**Films with (100) faces that contain sulfur: calculated electron affinity, ionisation energy and band gap**

Calculated with PBE+D3(BJ) in VASP, the electron affinity, ionisation energy and band gap of 6 films with (100) faces that contain sulfur are collected in the table below. All geometries come from an earlier relaxation with PBEsol.

```
crystal          crystal structure    film  electron affinity (eV)  ionisation energy (eV)  band gap (eV)
LiCuS2(100)                   Pnnm  11.7 Å                     5.2                   5.851            0.6
ZnCd4Se3S2(100)               Imm2   8.3 Å                     4.2                   5.811            1.7
ZnCd2SeS2(100)                Imm2   4.1 Å                     3.6                   5.845            2.2
Bi2SO2(100)                 I4/mmm   3.8 Å                     3.2                   4.940            1.7
Be2Cd3TeS4(100)              I-4m2   3.9 Å                     3.1                   4.374            1.3
Rb2S3(100)                  Cmc2_1  11.0 Å                     3.1                   4.524            1.5
```

With an ionisation energy of 5.851 eV for LiCuS2(100) and 5.845 eV for ZnCd2SeS2(100), the two are close in ionisation energy. Their electron affinities, 5.2 eV and 3.6 eV, are not. Ionisation energy and electron affinity tend to rise together here, with some exceptions. Against the tendency, ZnCd2SeS2(100) shows a higher ionisation energy than ZnCd4Se3S2(100) (5.845 eV vs. 5.811 eV), while its electron affinity is smaller (3.6 eV vs. 4.2 eV).